**Crystals of space group Pmm2 that contain germanium: density of states near the Fermi level, Fermi velocity, mean nearest-neighbour distance and density**

The table below lists the density of states near the Fermi level, Fermi velocity, mean nearest-neighbour distance and density of 7 crystals of space group Pmm2 that contain germanium, all calculated with PBEsol in VASP.

| crystal | DOS within 0.2 eV of the Fermi level (states/eV per atom) | mean Fermi velocity (×10⁵ m/s) | mean nearest-neighbour distance (Å) | density (g/cm³) |
|---|---|---|---|---|
| GeSiC2 | 0.25 | 7.661 | 1.7738 | 4.49 |
| Ta2SiGe | 0.36 | 6.919 | 2.6720 | 11.94 |
| NiPtSiGe | 0.23 | 6.401 | 2.3574 | 10.75 |
| TaNbGe2 | 0.38 | 6.302 | 2.7071 | 10.50 |
| TiWGe2 | 0.41 | 5.766 | 2.6469 | 10.17 |
| TaGeSnC | 0.50 | 4.705 | 2.2354 | 8.30 |
| CoNiGe2 | 0.48 | 3.380 | 2.3719 | 8.66 |

As a general trend, a crystal with a larger mean nearest-neighbour distance tends to have a higher density too. Compare TiWGe2 with NiPtSiGe. The mean nearest-neighbour distance is 2.6469 Å for TiWGe2 and 2.3574 Å for NiPtSiGe, so TiWGe2 has the larger mean nearest-neighbour distance, but its density is lower: 10.17 g/cm³ against 10.75 g/cm³. Of the crystals listed, TaNbGe2 has the largest mean nearest-neighbour distance (2.7071 Å) and GeSiC2 the smallest (1.7738 Å).